Lattice parameter c and mean nearest-neighbour distance for a set of crystals of the NiAs type

Calculations with LDA in SIESTA 5.4.2 give the lattice parameter c and mean nearest-neighbour distance of the 10 crystals of the NiAs type listed here.

```
crystal   c (Å)  mean nearest-neighbour distance (Å)
PdSe     5.6172                               2.6200
NiS      5.0525                               2.3245
TiSb     6.1863                               2.7603
AlAg     8.7205                               2.7479
BaO      6.4936                               2.6950
NiSb     5.0496                               2.5517
AlP      5.7191                               2.5061
ZnPt     5.4958                               2.5131
HgS      6.4940                               2.7299
HfSi     6.5799                               2.6727
```

The largest mean nearest-neighbour distance in the table belongs to TiSb (2.7603 Å), the smallest to NiS (2.3245 Å). Crystals with a larger mean nearest-neighbour distance tend to have a larger lattice parameter c as well. The trend does not hold everywhere. Compared with HfSi, TiSb has a larger mean nearest-neighbour distance (2.7603 Å against 2.6727 Å), but its lattice parameter c is smaller (6.1863 Å against 6.5799 Å). The same holds for NiSb and AlP: although NiSb has a larger mean nearest-neighbour distance, 2.5517 Å compared with 2.5061 Å, its lattice parameter c (5.0496 Å) is smaller than that of AlP (5.7191 Å). Although their mean nearest-neighbour distance is almost identical, at 2.7603 Å for TiSb and 2.7479 Å for AlAg, the two differ clearly in lattice parameter c, with 6.1863 Å and 8.7205 Å.